**Density and volume per atom for a set of crystals of four elements**

This entry collects calculated values of the density and volume per atom for 10 crystals of four elements. All calculations were carried out in VASP at the r2SCAN+D3(BJ) level.

```
crystal             density (g/cm³)  volume per atom (Å³)
NbWMoS6 (Cm)                    5.7                18.191
NbW2MoS8 (P3m1)                 6.2                18.244
CuBiCl2O (Cmcm)                 6.4                18.669
NbW3Se4S4 (Pm)                  7.7                19.572
Re2TeSeS2 (P3m1)                8.9                20.012
ScAgP2S6 (P-31c)                3.2                21.019
ZrTiP2Cl2 (Pm)                  3.4                22.003
ZrTaSnSe6 (P3m1)                6.5                24.541
Ag2HgSiTe4 (I-42m)              6.4                30.959
InBiSb2Te6 (R3m)                6.7                32.894
```

At the upper end of the density values stands Re2TeSeS2, with 8.9 g/cm³. At the lower end stands ScAgP2S6, with 3.2 g/cm³. Comparing the volume per atom with the density across the table reveals no evident trend.

Dividing the mean atomic mass, in u, by the volume per atom, in Å³, and multiplying by 1.6605 gives the density in g/cm³. For the subset of 3 crystals that contain selenium, the average density amounts to 7.7 g/cm³, whereas the other crystals give an average of 5.4 g/cm³.